Calculated formation energy and lattice parameter a of crystals of the WC type

Here we have 15 crystals of the WC type. For each one the table gives the formation energy and lattice parameter a. These are calculated values, from PBEsol runs in Quantum ESPRESSO.

| crystal | formation energy (eV/atom) | a (Å) |
|---|---|---|
| TiCu | 0.0934 | 2.646 |
| CrN | -0.7581 | 2.647 |
| RhMo | -0.1215 | 2.743 |
| AgPt | -0.0337 | 2.757 |
| TiO | -2.6370 | 2.790 |
| TiCo | -0.0105 | 2.820 |
| SiC | 0.9607 | 2.844 |
| MgTi | 0.2279 | 2.873 |
| MoB | 0.0370 | 2.936 |
| ZrHf | -0.0010 | 3.174 |
| YN | -1.4106 | 3.316 |
| NbAs | -0.7363 | 3.384 |
| YSc | 0.0487 | 3.447 |
| AlP | -0.1691 | 3.537 |
| LaY | 0.0452 | 3.616 |

Start with the extremes. LaY has the largest lattice parameter a in the table, at 3.616 Å. TiCu has the smallest, at 2.646 Å. Now compare lattice parameter a and formation energy. In this table there is no clear relation between them. A similar lattice parameter a does not mean a similar formation energy. AgPt and TiO show this. The lattice parameter a is 2.757 Å against 2.790 Å, but the formation energy is -0.0337 eV/atom against -2.6370 eV/atom.